**Results for crystals of space group P1 that contain sulfur: density, lattice parameter a and lattice parameter b**

Below are density, lattice parameter a and lattice parameter b for 12 crystals of space group P1 that contain sulfur. These are calculated values, obtained with r2SCAN+D3(BJ) in the unnamed plane-wave code. The atomic mass column is taken from the formula. It was not calculated.

\begin{tabular}{lrrrr}
\hline
crystal & density (g/cm³) & a (Å) & b (Å) & mean atomic mass (u) \\
\hline
Ti3Te4S2 & 5.3 & 6.21 & 6.220 & 79.79 \\
Zr4Se5S3 & 5.4 & 6.25 & 6.445 & 71.33 \\
GaAg2BSe3S & 5.7 & 5.70 & 5.888 & 70.66 \\
ZrSeS & 4.6 & 6.45 & 6.456 & 67.42 \\
AsTeS2 & 3.8 & 4.72 & 5.955 & 66.66 \\
GeSn3Se2S6 & 3.9 & 6.37 & 6.460 & 64.92 \\
Zr4Se3S5 & 4.9 & 6.21 & 6.435 & 63.51 \\
GaAg2BSeS3 & 5.1 & 5.56 & 5.750 & 58.93 \\
Ge3SnSe2S6 & 3.7 & 6.14 & 6.235 & 57.24 \\
ZnGa2CdCu2S6 & 4.5 & 6.59 & 6.589 & 53.06 \\
K4Se3S3 & 2.9 & 6.37 & 6.369 & 48.95 \\
AlInSO2 & 4.2 & 5.19 & 5.468 & 41.17 \\
\hline
\end{tabular}

- The lattice parameter a and the lattice parameter b tend to increase together in this table.
- GaAg2BSeS3 and AsTeS2 go against this tendency. GaAg2BSeS3 has the larger lattice parameter a of the two (5.56 Å against 4.72 Å). Yet its lattice parameter b is smaller: 5.750 Å against 5.955 Å.
- ZnGa2CdCu2S6 has the largest lattice parameter a in the table, at 6.59 Å. AsTeS2 has the smallest, at 4.72 Å.